Minimum direct gap and lattice parameter a of crystals of space group P3m1 that contain nitrogen: calculated values

Below are 10 crystals of space group P3m1 that contain nitrogen. Their minimum direct gap and lattice parameter a were computed at the r2SCAN level with VASP.

| crystal | minimum direct gap (eV) | a (Å) |
|---|---|---|
| AlB3P2N2 | 1.0 | 3.033 |
| InBN2 | 1.2 | 3.068 |
| B3AsPN | 0.4 | 3.085 |
| ScBN2 | 2.5 | 3.089 |
| ScAlBiN3 | 1.7 | 3.209 |
| InSiCN | 1.9 | 3.256 |
| Y3Sc2AlN6 | 1.4 | 3.291 |
| ScAl2InN4 | 2.1 | 3.310 |
| Y3GaN4 | 1.6 | 3.758 |
| Al6As3P2N | 0.6 | 3.827 |

Does the minimum direct gap follow the lattice parameter a? For these crystals, no clear pattern emerges. The mean lattice parameter a depends on the group. It is 3.069 Å for the 4 crystals that contain boron. It is 3.442 Å for those that do not. Two crystals can match in the lattice parameter a and still differ in the minimum direct gap. For InBN2 and ScBN2 the lattice parameters a are 3.068 Å and 3.089 Å. The minimum direct gaps are 1.2 eV and 2.5 eV. Of all the crystals, Al6As3P2N has the largest lattice parameter a, with 3.827 Å. At the other end stands AlB3P2N2, with 3.033 Å.

The calculations describe the crystals, but not whether they can be made. Some of these crystals have never existed outside of calculations.